# Crystals of space group Pmmm: mean nearest-neighbour distance and maximum zone-centre phonon frequency without LO shift

We calculate the mean nearest-neighbour distance and maximum zone-centre phonon frequency without LO shift of 15 crystals of space group Pmmm with MACE-MPA-0, using MACE, and collect the values in the table below.

| crystal | mean nearest-neighbour distance (Å) | max. phonon at Γ, no LO shift (cm⁻¹) |
|---|---|---|
| Ge3SnTe4 | 3.0208 | 142 |
| CoCuPt2 | 2.6591 | 205 |
| Co2PdPt | 2.6560 | 203 |
| Na3Ag3P2 | 2.6446 | 455 |
| NbCoCuAg | 2.5939 | 229 |
| MnFeNi5Pt | 2.5096 | 277 |
| Mn2FeNi12Pt | 2.5078 | 251 |
| Al8CoNi7 | 2.4891 | 354 |
| TaNb3P4 | 2.4618 | 335 |
| AlCuRh | 2.4423 | 339 |
| SrHfSnPbO6 | 2.2303 | 763 |
| HfTi3C2N2 | 2.1574 | 717 |
| Sr2MnInO5F | 2.1315 | 757 |
| Sr2ScMnO5F | 2.1160 | 672 |
| Cd2Co3Ni3C2 | 2.0734 | 484 |

The mean nearest-neighbour distance is largest for Ge3SnTe4, at 3.0208 Å, and smallest for Cd2Co3Ni3C2, at 2.0734 Å. The mean nearest-neighbour distance and the maximum zone-centre phonon frequency without LO shift largely run against each other: a larger mean nearest-neighbour distance usually comes with a lower maximum zone-centre phonon frequency without LO shift. SrHfSnPbO6 and Cd2Co3Ni3C2 go against this tendency: SrHfSnPbO6 has the larger mean nearest-neighbour distance (2.2303 Å against 2.0734 Å), yet its maximum zone-centre phonon frequency without LO shift is higher (763 cm⁻¹ against 484 cm⁻¹). With 2.6560 Å and 2.6446 Å, the mean nearest-neighbour distance of Co2PdPt and Na3Ag3P2 is almost equal, while the maximum zone-centre phonon frequency without LO shift is 203 cm⁻¹ for Co2PdPt and 455 cm⁻¹ for Na3Ag3P2.